## Crystals of space group R3c compared by volume per atom and lattice parameter c

Using UPET with PET-OMAD-S+D3(BJ), we obtained the volume per atom and lattice parameter c of 9 crystals of space group R3c, listed in the table below.

```
crystal  volume per atom (Å³)   c (Å)
LuAlO3                    9.9  12.758
AlGaO3                    9.0  13.125
ZnSnO3                   11.1  13.908
AlInO3                   10.0  13.185
GaInO3                   10.9  13.691
LiTaO3                   10.2  13.698
MgGeSe3                  21.4  17.341
AlBiO3                   10.7  13.101
ScInO3                   12.0  14.284
```

Of all entries, MgGeSe3 has the largest volume per atom, 21.4 Å³, and AlGaO3 the smallest, 9.0 Å³. Crystals with a larger lattice parameter c mostly have a larger volume per atom as well. Compare AlInO3 and AlBiO3: the lattice parameter c is 13.185 Å for AlInO3 and 13.101 Å for AlBiO3, while the volume per atom is 10.0 Å³ and 10.7 Å³. Against the tendency, the volume per atom of AlInO3 is smaller.